We calculated the density, lattice parameter c and mean nearest-neighbour distance of 10 crystals of space group P4/nmm that contain fluorine with PBE+D3(BJ), using Quantum ESPRESSO 7.5. The values are collected below. Mean atomic masses come directly from the formulas, not from the calculations.

```
crystal	density (g/cm³)	mean atomic mass (u)	c (Å)	mean nearest-neighbour distance (Å)
SrSbSe2F	5.421	77.26	14.25	2.60
CaPbF4	5.621	53.88	9.66	2.29
SrBiS2F	5.598	75.94	13.93	2.56
BaSnF4	5.223	55.34	10.88	2.35
SrCaF4	3.476	33.95	9.32	2.28
CaCdF4	4.322	38.08	9.40	2.22
CaSnF4	4.285	39.13	9.92	2.24
CaBiS2F	5.222	66.44	13.73	2.51
CaGeF4	3.775	31.45	9.69	2.14
BaBiS2F	5.820	85.89	14.31	2.64
```

- Crystals with a larger lattice parameter c mostly have a higher mean atomic mass as well.
- Compare CaGeF4 and CaCdF4: the lattice parameter c of CaGeF4 is larger (9.69 Å against 9.40 Å), while its mean atomic mass of 31.45 u is lower than the 38.08 u of CaCdF4.
- With a lattice parameter c of 9.66 Å for CaPbF4 and 9.69 Å for CaGeF4, the two are close in lattice parameter c, yet their mean atomic masses differ clearly: 53.88 u against 31.45 u.
- Of all entries, BaBiS2F reaches the largest lattice parameter c with 14.31 Å, while SrCaF4 stays at 9.32 Å, the smallest value listed.